Electron affinity, band gap and surface energy for a set of films with (100) faces

This table contains 7 films with (100) faces together with their electron affinity, band gap and surface energy, each calculated with PBEsol as implemented in Quantum ESPRESSO 7.5.

```
crystal         crystal structure    film  electron affinity (eV)  band gap (eV)  surface energy (J/m²)
NbGaO4(100)                  C2/m  17.9 Å                     4.4          3.350                   1.27
TiO2(100)                    C2/m  17.5 Å                     4.7          2.781                   0.83
Ga2O3(100)                   C2/m   6.0 Å                     4.9          2.265                   0.57
GaIn2AsP2(100)               Imm2   8.2 Å                     4.0          1.111                   0.65
GaIn2P3(100)                 Imm2   6.1 Å                     4.8          0.496                   0.78
In5As4P(100)                I-4m2   6.4 Å                     4.6          0.362                   0.61
KCdSb(100)                 P4/nmm   7.2 Å                     3.1          0.263                   0.39
```

With some exceptions, the crystals with a larger band gap are also those with a higher surface energy. Although the band gap of Ga2O3(100) (2.265 eV) is larger than that of GaIn2P3(100) (0.496 eV), the surface energy of Ga2O3(100) (0.57 J/m²) is lower than that of GaIn2P3(100) (0.78 J/m²).

Among the listed crystals, the band gap is largest for NbGaO4(100) (3.350 eV) and smallest for KCdSb(100) (0.263 eV). Grouping the table by whether the crystals contain oxygen gives a mean band gap of 2.799 eV for those 3 crystals and 0.558 eV for the others.